The following data cover 6 sheets that contain phosphorus. For each, the table gives the minimum direct gap and energy above the bulk, calculated with rVV10 in VASP.

| crystal | form | minimum direct gap (eV) | energy above the bulk (J/m²) |
|---|---|---|---|
| TiPBr | 3 layers | 0.5 | 0.4 |
| BP | 4 layers | 0.2 | 0.4 |
| AlB3P4 | 2 layers | 0.3 | 0.4 |
| GaAsP2Se6 | 4 layers | 0.8 | 0.3 |
| MgPSe3 | single layer | 1.9 | 0.3 |
| AgBP2S6 | 3 layers | 1.1 | 0.3 |

The minimum direct gap ranges from 0.2 eV for BP to 1.9 eV for MgPSe3. The minimum direct gap and the energy above the bulk tend to run in opposite directions here. Where the minimum direct gap is larger, the energy above the bulk is mostly lower. Of the crystals listed, 3 contain boron. Their mean minimum direct gap is 0.5 eV, while that of the others is 1.1 eV.